### Density, density of states near the Fermi level and volume per atom of crystals of space group R-3m

We calculate the density, density of states near the Fermi level and volume per atom of 12 crystals of space group R-3m with PBE, using VASP, and collect the results below.

```
crystal     density (g/cm³)  DOS within 0.2 eV of the Fermi level (states/eV per atom)  volume per atom (Å³)
Hf3RuN4               12.90                                                       0.24                 11.14
Hf3Nb2N5              11.62                                                       0.36                 11.31
ZrHf4C5               11.36                                                       0.14                 12.65
Zr4HfN5                8.46                                                       0.35                 12.04
ScMnIn2Ni4             7.96                                                       0.61                 14.72
Zr4C3N                 6.70                                                       0.17                 12.86
Ge3N2                  6.29                                                       0.30                 12.98
KCu4As2                5.67                                                       0.28                 18.53
TiAl2Rh                5.46                                                       0.99                 15.58
FeCuSi4                4.67                                                       0.34                 13.74
LiCu                   4.54                                                       0.34                 12.88
Al7Cu                  3.31                                                       0.37                 15.82
```

KCu4As2 tops the table in volume per atom with 18.53 Å³. Hf3RuN4 sits at the bottom with 11.14 Å³. In general, where the density is higher, the volume per atom is smaller. One exception is ScMnIn2Ni4 compared with LiCu. Its density is higher (7.96 g/cm³ against 4.54 g/cm³), while its volume per atom is larger (14.72 Å³ against 12.88 Å³). Density is mean atomic mass divided by volume per atom. For ScMnIn2Ni4 the mean atomic mass is 71 u, against 35 u for LiCu, and this is enough to make ScMnIn2Ni4 the denser crystal although its volume per atom is larger. Crystals that contain hafnium, 4 in all, average 11.79 Å³ in volume per atom, against 14.64 Å³ for the remainder.